## Band gap and volume per atom of crystals of two elements: calculated values

Listed below are 9 crystals of two elements with their band gap and volume per atom. These are calculated values, obtained with r2SCAN+D4 in VASP. The mean atomic mass is simply derived from the formula and is not a calculated result.

| crystal | structure | mean atomic mass (u) | band gap (eV) | volume per atom (Å³) |
|---|---|---|---|---|
| CuF2 | rutile | 34 | 0.00 | 11.1 |
| ZrC | rock salt | 52 | 0.00 | 13.0 |
| SrO | zinc blende | 52 | 2.91 | 21.8 |
| KBr | rock salt | 60 | 5.11 | 35.6 |
| InP | zinc blende | 73 | 1.09 | 25.5 |
| SnSe | rock salt | 99 | 0.55 | 26.7 |
| PbSe | CsCl type | 143 | 0.00 | 26.8 |
| PbSe | rock salt | 143 | 0.63 | 29.1 |
| HgTe | zinc blende | 164 | 0.00 | 35.2 |

In the table, KBr has the largest volume per atom and CuF2 the smallest volume per atom, with values of 35.6 Å³ and 11.1 Å³ respectively. The mean atomic mass and the volume per atom tend to rise together: crystals with a higher mean atomic mass mostly show a larger volume per atom. This does not hold for PbSe (CsCl type) and KBr. The mean atomic mass of PbSe (CsCl type) is higher, at 143 u against 60 u, but its volume per atom is smaller, at 26.8 Å³ against 35.6 Å³.